## Densities of states near the Fermi level of crystals that contain arsenic

Using GPAW with MS2, we computed the densities of states near the Fermi level of 10 crystals that contain arsenic, and the table reports the results. Relaxation of the crystal structures had been carried out earlier, with r2SCAN. The mean atomic mass in the table is not a result of the calculations but follows directly from the formula.

| crystal | structure | mean atomic mass (u) | DOS within 0.2 eV of the Fermi level (states/eV per atom) |
|---|---|---|---|
| InAs | NiAs type | 94.87 | 0.37 |
| InAs | rock salt | 94.87 | 0.56 |
| BaCaPd4As4 | I4/mmm | 90.28 | 0.32 |
| NaTaAs2 | R-3m | 88.45 | 0.35 |
| BaCu2As2 | I4/mmm | 82.85 | 0.46 |
| Al2SbAs | P4/mmm | 62.66 | 0.51 |
| InB2As3 | P3m1 | 60.20 | 0.28 |
| AlBSbAs | R3m | 58.62 | 0.12 |
| Ga3AsN2 | P3m1 | 52.02 | 0.10 |
| Cu3AsS4 | P-43m | 49.23 | 0.26 |

The mean atomic mass and the density of states near the Fermi level broadly rise together: a higher mean atomic mass usually goes with a higher density of states near the Fermi level. BaCaPd4As4 runs against this trend. Its mean atomic mass is higher than that of Al2SbAs (90.28 u against 62.66 u), yet its density of states near the Fermi level is lower (0.32 states/eV per atom against 0.51 states/eV per atom). Of all entries, InAs (rock salt) shows the highest density of states near the Fermi level and Ga3AsN2 the lowest, at 0.56 states/eV per atom and 0.10 states/eV per atom respectively.